The following 6 crystals that contain rhenium were calculated with PBEsol. The program was the unnamed code. The table shows their density and volume per atom.

```
crystal  structure  density (g/cm³)  volume per atom (Å³)
ReB       I4_1/amd            16.37                 9.990
ReMoB2        P2/c            12.57                10.031
ReMoB2       I-4m2            12.56                10.039
ReTeS        F-43m             9.12                20.999
RbReO4      I4_1/a             4.96                18.716
UReB4         Cmmm            12.91                10.018
```

Of all entries, ReTeS has the largest volume per atom (20.999 Å³). At the other end stands ReB, with 9.990 Å³. Crystals with a higher density tend to have a smaller volume per atom. The rule is not strict. Not every pair follows this. ReTeS has a density of 9.12 g/cm³, and RbReO4 one of 4.96 g/cm³. The volume per atom of ReTeS is larger, however, at 20.999 Å³ compared with 18.716 Å³. ReTeS is denser than RbReO4 despite a larger volume per atom. Its atoms weigh 115.29 u on average, whereas those of RbReO4 weigh 55.95 u. The greater mass explains the higher density.